## Point defects in crystals that contain tellurium: calculated change in volume per atom and distance to the site's neighbours

Below we give the change in volume per atom and distance to the site's neighbours for 6 point defects in crystals that contain tellurium, as calculated with r2SCAN in the unnamed code.

```
crystal	crystal structure	defect	change in volume (%)	mean distance to neighbours (Å)
Ge3SnTe3Se	Pm	Ag-doped, cell of 32 atoms	-2.119	3.0855
HgTe	zinc blende	P-doped, cell of 32 atoms	0.181	2.7500
SnPb4TeSe4	Cm	Sb-doped, cell of 30 atoms	-0.149	2.9765
PdTe	NiAs type	Cl-doped, cell of 48 atoms	-0.415	2.8606
Nb3Te	Pm-3n	12.5% Se	-1.005	2.9052
ZnTe	zinc blende	As-doped, cell of 54 atoms	1.286	2.8360
```

A larger distance to the site's neighbours mostly goes with a smaller change in volume per atom in this set. Sb-doped SnPb4TeSe4 and Cl-doped PdTe illustrate a departure: the distance to the site's neighbours is 2.9765 Å for Sb-doped SnPb4TeSe4 and 2.8606 Å for Cl-doped PdTe, but the change in volume per atom of Sb-doped SnPb4TeSe4 (−0.149 %) is larger than that of Cl-doped PdTe (−0.415 %).